This exercise uses 9 crystals that contain gold. Their volume per atom and density come from calculations with PBEsol in GPAW.

```
crystal            volume per atom (Å³)  density (g/cm³)
AgAuSn8 (C222)                     24.8            8.397
In8CuAu (C222)                     23.3            8.420
AuPdSn2 (P-3m1)                    20.9           10.730
In4CuAu (I422)                     20.4            9.772
InAu4Sb (F-43m)                    20.2           14.052
Au4PIO4 (C2/m)                     17.1            9.787
GaAgAu2 (F-43m)                    16.9           14.079
Au3Pd2 (C2/m)                      16.2           16.509
Zn2AgAu (Heusler)                  15.2           11.880
```

The volume per atom ranges from 15.2 Å³ for Zn2AgAu to 24.8 Å³ for AgAuSn8. Crystals with a higher density mostly have a smaller volume per atom. Compare GaAgAu2 and Zn2AgAu. The density is higher for GaAgAu2, 14.079 g/cm³ against 11.880 g/cm³. Still, the volume per atom of GaAgAu2 is larger, 16.9 Å³ against 15.2 Å³. Density equals mean atomic mass divided by volume per atom. For GaAgAu2 the mean atomic mass is 142.88 u. For Zn2AgAu it is 108.90 u. This difference outweighs the larger volume per atom of GaAgAu2, and so GaAgAu2 is denser.